# Computed mean nearest-neighbour distance and maximum zone-centre phonon frequency without LO shift of crystals of three elements

Below are the mean nearest-neighbour distance and maximum zone-centre phonon frequency without LO shift of 15 crystals of three elements, all calculated with PBE using the unnamed code.

```
crystal,structure,mean nearest-neighbour distance (Å),"max. phonon at Γ, no LO shift (cm⁻¹)"
VPO4,Cmcm,1.6154,1019.1
AlGaO3,Cm,1.8415,759.1
Mg4As2O9,P-3c1,1.9020,719.6
YGaO3,R-3c,2.0367,674.1
AlBAs2,P-4m2,2.2348,590.8
Rb2SnO2,P2_12_12_1,2.3792,570.6
GaIn3P4,Cm,2.4851,326.5
InCuSe2,P-4m2,2.4988,195.9
Al3CoRu2,Pmmm,2.5432,376.3
Ga3Sb2As,Imm2,2.5617,239.0
Hf3TiSe8,Pmm2,2.5670,300.5
Al3InSb4,R3m,2.7105,312.0
AlGaBi2,P-4m2,2.7901,274.9
SiPb3Se,P3m1,2.8830,207.0
CuAg5Sn2,Pmm2,2.9188,151.7
```

The maximum zone-centre phonon frequency without LO shift is highest for VPO4 (1019.1 cm⁻¹) and lowest for CuAg5Sn2 (151.7 cm⁻¹). Crystals with a higher maximum zone-centre phonon frequency without LO shift mostly have a smaller mean nearest-neighbour distance. An exception to this is Al3InSb4. Its maximum zone-centre phonon frequency without LO shift (312.0 cm⁻¹) is higher than that of InCuSe2 (195.9 cm⁻¹), yet its mean nearest-neighbour distance (2.7105 Å) is larger than the 2.4988 Å of InCuSe2. For the crystals that contain oxygen, 5 in all, the mean maximum zone-centre phonon frequency without LO shift comes to 748.5 cm⁻¹, against 297.5 cm⁻¹ for the remaining ones.